# Calculated elastic constant C33, Debye temperature, elastic constant C12 and Poisson's ratio of crystals that contain germanium

Below are 11 crystals that contain germanium with their elastic constant C33, Debye temperature, elastic constant C12 and Poisson's ratio. The values come from calculations with PET-OMAD-S, run in UPET 0.3.1.

\begin{tabular}{lrrrrr}
\hline
crystal & structure & C33 (GPa) & elastic Debye temperature (K) & C12 (GPa) & Poisson's ratio \\
\hline
WMoSi2Ge2 & P4mm & 431 & 536.9 & 114 & 0.20 \\
V2Ru3Ge2 & R3m & 346 & 429.8 & 160 & 0.32 \\
Ti3TaGe2 & I4mm & 275 & 343.6 & 144 & 0.33 \\
MgCdGe2O6 & R3 & 233 & 531.5 & 143 & 0.31 \\
Ti2Pt2SiGe & P-4m2 & 222 & 335.9 & 95 & 0.33 \\
ZnCu2GeS4 & I-42m & 109 & 343.0 & 70 & 0.32 \\
VGe2Sb & R3m & 103 & 239.1 & 53 & 0.35 \\
SrAuGe3 & I4mm & 98 & 208.5 & 61 & 0.35 \\
Ge2SnPb2 & R3m & 65 & 135.9 & 30 & 0.36 \\
Ba3Ge2 & P4\_32\_12 & 58 & 175.3 & 16 & 0.27 \\
Ge5SnPb4 & I-4 & 54 & 153.6 & 33 & 0.35 \\
\hline
\end{tabular}

The Poisson's ratio and the Debye temperature tend to run opposite. A higher Poisson's ratio usually comes with a lower Debye temperature. Compare Ti3TaGe2 and Ba3Ge2. The Poisson's ratio is higher for Ti3TaGe2 (0.33) than for Ba3Ge2 (0.27). The Debye temperature is higher for Ti3TaGe2 (343.6 K) than for Ba3Ge2 (175.3 K). Ge2SnPb2 has the highest Poisson's ratio in the table, 0.36. WMoSi2Ge2 has the lowest Poisson's ratio, 0.20.